For 12 crystals of space group I-4m2, we calculated the formation energy, mean nearest-neighbour distance and density with PET-OMAD-S, using UPET 0.3.1. The results are collected in the table. You do not need a calculation for the mean atomic mass: it is determined by the formula alone.

| crystal | formation energy (eV/atom) | mean nearest-neighbour distance (Å) | density (g/cm³) | mean atomic mass (u) |
|---|---|---|---|---|
| ZrHfSe4 | −1.1976 | 2.631 | 6.50 | 97.60 |
| Si4Ge5Pb | 0.1029 | 2.439 | 4.93 | 68.27 |
| VMoC | −0.2571 | 1.991 | 7.59 | 52.97 |
| Ga2GeTe4 | −0.0762 | 2.737 | 6.45 | 103.21 |
| ZnPb4Se5 | −0.3212 | 2.793 | 6.24 | 128.90 |
| ScSnSbS4 | −0.8362 | 2.620 | 4.29 | 59.10 |
| Si2Ge3Pb | 0.1553 | 2.468 | 5.49 | 80.21 |
| AlGaPN | 0.0198 | 2.280 | 4.56 | 35.42 |
| Sc2GeTe4 | −0.8176 | 2.882 | 5.70 | 96.13 |
| Mg4SbBr2N | −0.7332 | 2.447 | 3.93 | 49.10 |
| BeCd2Te2S | −0.4157 | 2.502 | 5.40 | 86.85 |
| GaIn4As4P | −0.2102 | 2.563 | 5.38 | 85.97 |

The mean atomic mass and the mean nearest-neighbour distance tend to move together in this table, although not every pair of crystals follows the pattern. One exception is Ga2GeTe4, whose mean atomic mass of 103.21 u is higher than the 96.13 u of Sc2GeTe4, whilst its mean nearest-neighbour distance, 2.737 Å, is smaller than 2.882 Å.

A further exception appears when Si2Ge3Pb is compared with ScSnSbS4. The mean atomic mass of Si2Ge3Pb is higher, at 80.21 u versus 59.10 u, while the mean nearest-neighbour distance of Si2Ge3Pb is smaller, at 2.468 Å versus 2.620 Å. With 2.882 Å, the mean nearest-neighbour distance of Sc2GeTe4 is the largest in this table. The mean nearest-neighbour distance of VMoC, 1.991 Å, is the smallest.